Crystals that contain germanium: calculated mean nearest-neighbour distance and density

For 13 crystals that contain germanium, we calculated the mean nearest-neighbour distance and density with r2SCAN, using GPAW, and the results are collected in the table below. The column for mean atomic mass is derived from each formula and does not depend on the calculations.

| crystal | structure | mean atomic mass (u) | mean nearest-neighbour distance (Å) | density (g/cm³) |
|---|---|---|---|---|
| Si7Ge | P-4m2 | 33.7 | 2.366 | 2.723 |
| Si2GeSnO8 | P1 | 31.3 | 1.692 | 3.132 |
| Si2Ge | P3m1 | 42.9 | 2.380 | 3.390 |
| Si4GeC3 | P-43m | 27.6 | 2.000 | 3.598 |
| Si5Ge6Sn | Cm | 57.9 | 2.418 | 4.272 |
| ZrSi5Ge6 | Cm | 55.6 | 2.416 | 4.337 |
| TiGeO4 | Cmmm | 30.7 | 1.909 | 5.142 |
| ZnGeN2 | R3m | 41.5 | 1.873 | 5.977 |
| CdCu2GeTe4 | Fmm2 | 102.8 | 2.611 | 5.984 |
| TiVGe2 | R-3m | 61.0 | 2.524 | 6.176 |
| Ta2Mo2Si7Ge | Imm2 | 68.6 | 2.650 | 8.022 |
| W3Si4Ge2 | C2/m | 89.9 | 2.604 | 10.657 |
| Ag2AuGe | F-43m | 121.3 | 2.844 | 11.377 |

As a rule, though not without exceptions, a higher density goes along with a higher mean atomic mass in this set. An exception is TiGeO4: its density is higher than that of Si2Ge (5.142 g/cm³ against 3.390 g/cm³), yet its mean atomic mass is lower (30.7 u against 42.9 u). The lower density of Si2Ge compared with TiGeO4, despite its heavier atoms, follows from its volume per atom of 21.03 Å³, which exceeds the 9.93 Å³ of TiGeO4. Among these crystals, Ag2AuGe has the highest density at 11.377 g/cm³, while Si7Ge has the lowest at 2.723 g/cm³.